The following table contains calculated values: the surface energy and mean nearest-neighbour distance of 8 films with (010) faces, obtained with PBE in CP2K.

| crystal | crystal structure | film | surface energy (J/m²) | mean nearest-neighbour distance (Å) |
|---|---|---|---|---|
| KYC4(010) | C2/m | 3.9 Å | 0.456 | 1.7415 |
| TiIrO4(010) | P2_1/c | 9.7 Å | 1.260 | 1.9111 |
| Ni2SiGe(010) | Pmc2_1 | 5.7 Å | 1.896 | 2.2856 |
| PdPtSi2(010) | Pmn2_1 | 5.6 Å | 1.562 | 2.4268 |
| YNi(010) | Pnma | 6.2 Å | 1.290 | 2.6164 |
| TiSi2(010) | Immm | 15.4 Å | 1.851 | 2.6246 |
| TiMo(010) | Cmmm | 11.7 Å | 2.169 | 2.6831 |
| Hg(010) | bcc | 16.9 Å | 0.107 | 3.3584 |

The surface energy ranges from 0.107 J/m² for Hg(010) to 2.169 J/m² for TiMo(010). In this table, the mean nearest-neighbour distance and the surface energy show no clear relation. Averaged over the 3 crystals that contain silicon, the surface energy is 1.770 J/m². For the remaining crystals the mean is 1.056 J/m².